**Table of degree of spin polarisation near the Fermi level, density of states near the Fermi level and maximum atomic spin moment for crystals of four elements**

Each row gives the calculated degree of spin polarisation near the Fermi level, density of states near the Fermi level and maximum atomic spin moment for one of 12 crystals of four elements. The calculations used PBEsol, run in SIESTA. Whether each of these crystals can be synthesised is not established by such calculations. Some of them exist only on paper.

| crystal | structure | degree of spin polarisation (%) | DOS within 0.2 eV of the Fermi level (states/eV per atom) | max. spin moment of an atom (μB) |
|---|---|---|---|---|
| Rb2LiMnF6 | Fm-3m | 100 | 0.450 | 3.6 |
| Sr2CrGeO6 | P-3m1 | 100 | 0.478 | 1.8 |
| LaY2TiO6 | P3m1 | 100 | 0.206 | 0.9 |
| LaFe2SbO6 | R3 | 100 | 0.396 | 3.5 |
| ZnCdNiO3 | Imm2 | 88 | 0.265 | 1.5 |
| LaLuFe2O6 | R32 | 75 | 0.509 | 2.7 |
| Co2PdPt3Si3 | Amm2 | 71 | 0.717 | 1.0 |
| Fe2Ni2PdPt3 | Cmmm | 52 | 0.828 | 3.1 |
| Mn2Fe2Ni3Pd | P4mm | 46 | 0.748 | 3.6 |
| Mn6AlBSb | P-6 | 32 | 0.983 | 2.5 |
| TaCrRu2N4 | P3m1 | 26 | 0.743 | 1.7 |
| HfTiCr2N2 | Pm | 10 | 0.657 | 0.7 |

Crystals with a higher density of states near the Fermi level tend to have a lower degree of spin polarisation near the Fermi level. Compare Fe2Ni2PdPt3 and HfTiCr2N2. The density of states near the Fermi level is higher for Fe2Ni2PdPt3 (0.828 states/eV per atom) than for HfTiCr2N2 (0.657 states/eV per atom), while the degree of spin polarisation near the Fermi level is higher for Fe2Ni2PdPt3 (52 %) than for HfTiCr2N2 (10 %). The highest density of states near the Fermi level in the table belongs to Mn6AlBSb (0.983 states/eV per atom), the lowest to LaY2TiO6 (0.206 states/eV per atom). For the 5 entries that contain oxygen, the mean density of states near the Fermi level comes to 0.371 states/eV per atom. For the rest it is 0.732 states/eV per atom.